Computed bulk modulus, shear modulus and mean nearest-neighbour distance of crystals of space group Pc

Here are 7 crystals of space group Pc with their bulk modulus, shear modulus and mean nearest-neighbour distance, calculated with MACE-MPA-0 using MACE.

| crystal | bulk modulus (GPa) | shear modulus (GPa) | mean nearest-neighbour distance (Å) |
|---|---|---|---|
| TaNbN2 | 350.61 | 152.2 | 2.2180 |
| FeCo2Ni2Ru | 187.91 | 92.0 | 2.4992 |
| ZrGeO4 | 166.78 | 71.7 | 1.8841 |
| AlGaInP3 | 81.49 | 38.5 | 2.4099 |
| ZrVS4 | 83.85 | 29.1 | 2.4469 |
| In4As3P | 57.06 | 22.7 | 2.6276 |
| TaBiP4O10 | 43.38 | 18.9 | 1.6733 |

In terms of shear modulus, the range runs from 18.9 GPa for TaBiP4O10 up to 152.2 GPa for TaNbN2. On the whole, the bulk modulus rises with the shear modulus in this table.

Against this, AlGaInP3 has a higher shear modulus than ZrVS4 (38.5 GPa against 29.1 GPa), while its bulk modulus is lower: 81.49 GPa against 83.85 GPa. A mean shear modulus of 26.7 GPa holds for the 3 crystals that contain phosphorus, compared with 86.2 GPa for the others.